Crystals that contain tin: formation energy and minimum direct gap

The table below lists the formation energy and minimum direct gap of 11 crystals that contain tin, calculated with PBEsol in VASP 6.6.1. The mean atomic mass follows from the formula alone and is not computed.

```
crystal,structure,mean atomic mass (u),formation energy (eV/atom),minimum direct gap (eV)
Li2SnF6,P321,27.4,-2.74,5.39
GeSnO4,P312,42.6,-1.50,2.51
Sr2CeSnO6,P4/mmm,53.0,-2.71,2.44
HfSnO4,P-4m2,60.2,-2.64,2.03
HfSn3O8,R-3m,55.2,-2.07,1.94
Zr2SnPbO6,Pmm2,60.4,-2.55,1.73
Si2SnC3,I-4m2,35.2,0.16,1.63
Ge3SnO8,Immm,38.7,-1.75,1.18
ZnSnAsP,I2_12_12_1,72.5,-0.16,0.31
Sc2SnTe4,I-4m2,102.7,-0.84,0.29
Si6GeSn,R3m,45.0,0.07,0.18
```

In general, the higher the formation energy, the smaller the minimum direct gap, although the trend is not strict. The trend does not hold for every pair. GeSnO4 has the higher formation energy (-1.50 eV/atom against -2.55 eV/atom), yet its minimum direct gap is larger than that of Zr2SnPbO6 (2.51 eV against 1.73 eV). A further exception is Si2SnC3. Its formation energy is higher than that of Sc2SnTe4 (0.16 eV/atom against -0.84 eV/atom), yet its minimum direct gap is larger (1.63 eV against 0.29 eV).